# Results for crystals of space group C2/m: volume per atom, formation energy and density

The table below lists the volume per atom, formation energy and density of 13 crystals of space group C2/m. All values were calculated with LAK in VASP 6.6.1.

| crystal | volume per atom (Å³) | formation energy (eV/atom) | density (g/cm³) |
|---|---|---|---|
| W2SiGeO8 | 10.0 | -2.14 | 8.3 |
| Hf2SiGeO8 | 10.7 | -3.02 | 7.6 |
| HfTiSn2O8 | 12.0 | -2.83 | 6.8 |
| Sc2Sn2O7 | 14.7 | -2.71 | 4.5 |
| Pb2SO5 | 15.9 | -1.71 | 6.9 |
| TiNbRe2 | 16.1 | -0.33 | 13.2 |
| TaNbRe2 | 16.7 | -0.27 | 16.1 |
| TaAs2 | 18.6 | -0.42 | 9.8 |
| Mg6TeSe5 | 21.8 | -1.21 | 4.2 |
| Li5TaSe5 | 22.1 | -1.10 | 4.2 |
| SnPb3S4 | 27.6 | -0.69 | 6.5 |
| SiGeSn2 | 29.4 | 0.15 | 4.8 |
| CdPb5Te6 | 36.3 | -0.48 | 7.3 |

Across most of the table, the crystals with a larger volume per atom are also the ones with a higher formation energy. This does not hold for Li5TaSe5 and TiNbRe2. Although Li5TaSe5 has the larger volume per atom of the two (22.1 Å³ against 16.1 Å³), its formation energy is lower, at -1.10 eV/atom against -0.33 eV/atom.